The volume per atom, density, maximum zone-centre phonon frequency without LO shift and minimum optical phonon frequency tabulated here were calculated for 13 crystals of four elements. The calculations used r2SCAN and were run in the unnamed code.

| crystal | structure | volume per atom (Å³) | density (g/cm³) | max. phonon at Γ, no LO shift (cm⁻¹) | min. optical phonon at Γ (cm⁻¹) |
|---|---|---|---|---|---|
| BeCdSi2As4 | I-4 | 21.374 | 4.635 | 471.58 | 78.5 |
| AlNiBN | P4/nmm | 9.250 | 4.959 | 1409.71 | -319.4 |
| Mg2TaAlO6 | Fm-3m | 10.834 | 5.404 | 978.85 | -321.1 |
| Ga3InAs2N2 | P3m1 | 17.749 | 5.869 | 614.06 | 34.8 |
| CaLa2SiO6 | R-3 | 12.379 | 5.929 | 736.80 | 85.1 |
| Zr2HfTiO8 | Immm | 12.168 | 6.105 | 797.02 | 61.1 |
| ZrTiCo2P2 | P-4m2 | 14.272 | 6.184 | 391.20 | 165.3 |
| GaCuHg2S4 | I-4 | 21.981 | 6.258 | 338.41 | 35.5 |
| MgPbTeSe | R3m | 27.749 | 6.554 | 201.14 | 57.2 |
| Sb4TeSO4 | Cmmm | 17.485 | 6.750 | 435.29 | -133.8 |
| ZrNbCN | I4_1md | 11.763 | 7.417 | 628.47 | 152.4 |
| ZrHf2Pb3O9 | Pmm2 | 14.404 | 9.329 | 728.30 | -61.6 |
| RuW2MoC4 | Pmm2 | 10.218 | 12.447 | 734.46 | 161.8 |

At 27.749 Å³, the volume per atom of MgPbTeSe exceeds that of every other entry, and at 9.250 Å³, the volume per atom of AlNiBN is below all the rest. On balance, a larger volume per atom goes with a lower maximum zone-centre phonon frequency without LO shift in this set. Ga3InAs2N2 and ZrTiCo2P2 illustrate an exception: the volume per atom of Ga3InAs2N2 (17.749 Å³) is larger than that of ZrTiCo2P2 (14.272 Å³), but the maximum zone-centre phonon frequency without LO shift of Ga3InAs2N2 (614.06 cm⁻¹) is higher than that of ZrTiCo2P2 (391.20 cm⁻¹).

Where the table shows a negative frequency, the mode is in fact imaginary. This means the structure in question is not stable in its present form.